# Calculated maximum atomic spin moment and gap between filled and empty levels of point defects in crystals that contain nitrogen

The maximum atomic spin moment and gap between filled and empty levels given here for 11 point defects in crystals that contain nitrogen come from r2SCAN calculations in the unnamed code.

| crystal | crystal structure | defect | max. spin moment of an atom (μB) | gap between filled and empty levels (eV) |
|---|---|---|---|---|
| YGa2N3 | P3m1 | Zn-doped, cell of 24 atoms | 0.18 | 0.00 |
| BN | wurtzite | Se-doped, cell of 48 atoms | 0.20 | 0.00 |
| ScAlInN3 | P-3m1 | Sc vacancy, cell of 47 atoms | 0.45 | 0.00 |
| AlN | zinc blende | N vacancy, cell of 53 atoms | 0.02 | 0.00 |
| Ge2N2O | Cmc2_1 | In-doped, cell of 40 atoms | 0.26 | 0.00 |
| Hf2CN4 | P-3m1 | Bi-doped, cell of 28 atoms | 0.15 | 0.05 |
| MnSiN2 | Pna2_1 | Sb-doped, cell of 32 atoms | 3.91 | 0.43 |
| AlGa2N3 | Imm2 | N vacancy (next to 1 Al and 3 Ga), cell of 29 atoms | 0.06 | 0.59 |
| MgSiN2 | Pna2_1 | 12.5% Se | 0.08 | 0.67 |
| ZnCN2 | I-42d | Ga-doped, cell of 48 atoms | 0.19 | 0.92 |
| Si2N2O | Cmc2_1 | 8.33% Sb | 0.30 | 1.41 |

The largest maximum atomic spin moment belongs to Sb-doped MnSiN2 (3.91 μB), the smallest maximum atomic spin moment to the N vacancy in AlN (0.02 μB). Knowing the maximum atomic spin moment says little here about the gap between filled and empty levels. Crystals that contain silicon (3 in the table) average 1.43 μB in maximum atomic spin moment, the remaining ones 0.19 μB.